Crystals that contain fluorine: net spin moment per atom and band gap on the k-point mesh

For 8 crystals that contain fluorine, the table reports the net spin moment per atom and band gap on the k-point mesh, computed at the r2SCAN level in VASP. Structural relaxation was carried out separately, with PBE+U, before the properties were computed. A gap below 0.1 eV counts as zero. The mean atomic mass is determined by the formula and is therefore independent of the method used. Not every crystal listed here has necessarily been made, and calculations of this kind cannot establish whether it can be. Some are known only on paper.

| crystal | structure | net moment per atom (μB) | mean atomic mass (u) | gap on the k-point mesh (eV) |
|---|---|---|---|---|
| Li3Mn3O4F4 | C2/m | 0.86 | 23.26 | 0.88 |
| NaMnOF3 | P2_1 | 0.50 | 25.15 | 1.09 |
| K3Fe2NiF9 | P4/mmm | 0.41 | 30.58 | 0.00 |
| K2MnNiF6 | R3m | 0.20 | 30.58 | 2.43 |
| CoSeO4F | C2/c | 0.00 | 31.56 | 0.78 |
| RbGaFeF6 | Imma | 0.00 | 36.11 | 1.19 |
| Co2PbF10 | C2 | 0.00 | 39.62 | 1.29 |
| Rb2NiAgF6 | Fm-3m | 0.10 | 45.15 | 0.00 |

Separating the 3 crystals that contain manganese from the others gives mean values of the net spin moment per atom of 0.52 μB and 0.10 μB, respectively. As a tendency, the mean atomic mass is lower for crystals whose net spin moment per atom is larger. Rb2NiAgF6 and CoSeO4F run against the tendency: with a net spin moment per atom of 0.10 μB against 0.00 μB, Rb2NiAgF6 has the larger net spin moment per atom, whereas its mean atomic mass, 45.15 u against 31.56 u, is higher.